**Calculated formation energy and density for crystals that contain niobium**

This page lists the formation energy and density of 9 crystals that contain niobium. I calculated all values with PET-OMAD-S in UPET.

```
crystal           formation energy (eV/atom)  density (g/cm³)
ScNbVMo (Pm)                           0.133              7.2
Nb2WMo2 (R-3m)                        −0.071             11.5
NbWCN (P-6m2)                         −0.432             10.4
NbV3C4 (Pm-3m)                        −0.490              6.5
HfNbC2 (R-3m)                         −0.863             10.6
TaNb2N3 (P-3m1)                       −1.161             10.8
Zr2Nb3CN4 (Immm)                      −1.340              7.9
TaNb4N5 (P-6m2)                       −1.353              9.7
Ti2Nb3N5 (R-3m)                       −1.502              7.4
```

Of all entries, Nb2WMo2 has the highest density, at 11.5 g/cm³, and NbV3C4 has the lowest, at 6.5 g/cm³. Knowing the formation energy of a crystal here tells you little about its density.